Change in volume per atom and distance to the site's neighbours for point defects in crystals that contain oxygen

SevenNet calculations with SevenNet-0 give the change in volume per atom and distance to the site's neighbours listed here for 14 point defects in crystals that contain oxygen.

| crystal | crystal structure | defect | change in volume (%) | mean distance to neighbours (Å) |
|---|---|---|---|---|
| Cu5Ag3O4 | P2/m | Pb-doped, cell of 24 atoms | 2.1 | 2.46 |
| AlInO3 | R32 | 25% Cd | 6.8 | 2.32 |
| YAlIn2O6 | R3 | 14.3% Ce | 0.2 | 2.31 |
| CeRuPO | P4/nmm | 12.5% N | 0.1 | 2.31 |
| WO3 | P4/nmm | P-doped, −0.8% biaxial strain in the (001) plane, cell of 32 atoms | 10.0 | 2.23 |
| Sc2ZnO4 | R3m | Hf-doped, cell of 28 atoms | 0.0 | 2.13 |
| MgCdO2 | P-4m2 | In-doped, cell of 32 atoms | 2.4 | 2.12 |
| Ba3Ti2O7 | Fmm2 | N-doped, cell of 24 atoms | 0.5 | 2.07 |
| MgZn4O5 | Imm2 | 12.5% Fe | 0.7 | 2.04 |
| YAl3B4O12 | R32 | In-doped, cell of 40 atoms | 5.1 | 1.97 |
| SrTiO3 | R3m | 25% V | -1.4 | 1.96 |
| Zr2HfTiO8 | I-4 | Sb-doped, cell of 48 atoms | 2.7 | 1.95 |
| Si2N2O | Cmc2_1 | 25% Ru | 7.7 | 1.94 |
| LuVO4 | I4_1/a | Ge-doped, cell of 24 atoms | -0.3 | 1.79 |

The change in volume per atom is largest for P-doped WO3, at 10.0 %, and smallest for SrTiO3 with 25% V, at -1.4 %. In this table the change in volume per atom and the distance to the site's neighbours show no clear relation.